GPAW calculations at the MS2 level gave the effective electron mass and minimum direct gap of the 6 crystals of four elements listed here. Structure relaxation was done separately, with LDA. The mean atomic mass is not a calculated result but follows from the formula.

| crystal | structure | mean atomic mass (u) | electron mass (mₑ) | minimum direct gap (eV) |
|---|---|---|---|---|
| AlGaSbAs | P3m1 | 73.35 | 0.2 | 0.756 |
| NaTaSeS | P-6m2 | 78.74 | 0.5 | 1.080 |
| Al2GaInSe6 | Cm | 71.23 | 0.3 | 1.846 |
| YScInN3 | Imm2 | 48.45 | 0.4 | 1.871 |
| YScGaN3 | Imm2 | 40.93 | 0.4 | 1.938 |
| Al2GaInO6 | Cm | 33.45 | 0.3 | 3.223 |

The minimum direct gap ranges from 0.756 eV for AlGaSbAs to 3.223 eV for Al2GaInO6. Minimum direct gap and mean atomic mass mostly move in opposite directions here. NaTaSeS runs against this: its minimum direct gap is larger than that of AlGaSbAs (1.080 eV against 0.756 eV), but its mean atomic mass is higher (78.74 u against 73.35 u).